Calculations with r2SCAN in VASP 6.6.1 gave the mean nearest-neighbour distance and elastic constant C44 of the 8 crystals of space group P6_3/mmc listed here. The column of mean atomic masses was obtained from the formulas, not from the calculations.

```
crystal,mean nearest-neighbour distance (Å),mean atomic mass (u),C44 (GPa)
MoN2,1.617,41,217.7
SrGa2P2,2.570,58,51.7
WN2,1.630,71,239.3
Pd,2.759,106,29.7
BaAgAs,2.945,107,28.7
KHgSb,3.129,120,9.8
La,3.724,139,12.1
BaAuBi,3.129,181,20.9
```

The table showed a tendency for crystals of higher elastic constant C44 to have a smaller mean nearest-neighbour distance. The tendency did not hold for WN2 and MoN2. With a higher elastic constant C44 (239.3 GPa against 217.7 GPa), WN2 nevertheless had the larger mean nearest-neighbour distance of the two (1.630 Å against 1.617 Å).